Net spin moment per atom and maximum zone-centre phonon frequency without LO shift of crystals that contain aluminium

For 7 crystals that contain aluminium, the net spin moment per atom and maximum zone-centre phonon frequency without LO shift were calculated with PBE. The program used was GPAW. The table below shows the results.

\begin{tabular}{lrrr}
\hline
crystal & structure & net moment per atom (μB) & max. phonon at Γ, no LO shift (cm⁻¹) \\
\hline
AlFeBi2O6 & R3 & 0.500 & 652.37 \\
Al2CoRh & P4/mmm & 0.062 & 412.17 \\
CrAl3 & Cu3Au type & 0.651 & 352.96 \\
AlFe3 & Cu3Au type & 1.728 & 352.22 \\
AlCo & CsCl type & 0.000 & 328.36 \\
TiAlCoMo & F-43m & 0.742 & 320.16 \\
Al2CoPt & Heusler & 0.274 & 317.16 \\
\hline
\end{tabular}

AlFe3 has the largest net spin moment per atom, 1.728 μB. AlCo has the smallest, 0.000 μB. In this table, the net spin moment per atom and the maximum zone-centre phonon frequency without LO shift show no clear relation. Averaged over the 4 crystals that contain cobalt, the net spin moment per atom is 0.270 μB. Averaged over the rest, it is 0.960 μB.